Set out below are the work function and mean nearest-neighbour distance of 18 films that contain cadmium. Every value was calculated with Quantum ESPRESSO 7.5, using PBE.

| crystal | crystal structure | film | work function (eV) | mean nearest-neighbour distance (Å) |
|---|---|---|---|---|
| Na2CdPb(110) | F-43m | 5.3 Å | 2.802 | 3.1135 |
| CdSnP2(11-20) | R3m | 6.3 Å | 5.100 | 2.5054 |
| Ca4CdAgSi2(010) | – | 8 Å, Cd at the surface | 2.922 | 2.8548 |
| CdCo2Si(110) | P4/mmm | 3.9 Å | 4.529 | 2.4613 |
| Cd3Hg2O5(110) | – | 8 Å, Hg at the surface | 5.415 | 2.3324 |
| CdAg2(001) | Immm | 9.0 Å | 4.193 | 2.8861 |
| Al5Cd(001) | P2/m | 21.6 Å | 4.047 | 2.8683 |
| LiCd(111) | Fd-3m | 11.6 Å | 3.046 | 2.8391 |
| Cd2Pb3(0001) | – | 15 Å, Cd at the surface | 4.098 | 3.4559 |
| LiInCdNi(110) | F-43m | 9.0 Å | 4.097 | 2.7033 |
| CdO(110) | – | 8 Å, Cd at the surface | 4.874 | 2.3147 |
| Ba3Cd2As4(010) | C2/m | 7.0 Å | 3.134 | 2.8087 |
| Cd2CuAuPb2(110) | F222 | 9.5 Å | 3.907 | 2.7328 |
| Mg5Cd(10-11) | – | 11 Å, Cd at the surface | 3.801 | 3.0971 |
| CdPtPb(100) | P4/nmm | 14.2 Å | 4.028 | 2.7793 |
| CdRh2Pb3(110) | Fmm2 | 7.5 Å | 3.993 | 2.7753 |
| CdNiSe2(11-20) | R3m | 6.1 Å | 4.986 | 2.3827 |
| Zr2Cd3Ir3(111) | – | 9 Å, Cd at the surface | 4.151 | 2.6874 |

In most cases, the crystal with the larger work function of a given pair is the one with the smaller mean nearest-neighbour distance. The tendency does not hold for CdAg2(001) and Cd2CuAuPb2(110). Although the work function of CdAg2(001) is larger (4.193 eV as against 3.907 eV), its mean nearest-neighbour distance of 2.8861 Å is larger than the 2.7328 Å of Cd2CuAuPb2(110). With work functions of 4.098 eV and 4.097 eV, Cd2Pb3(0001) and LiInCdNi(110) are hardly distinguishable in this respect, yet the mean nearest-neighbour distance is 3.4559 Å for the one and 2.7033 Å for the other.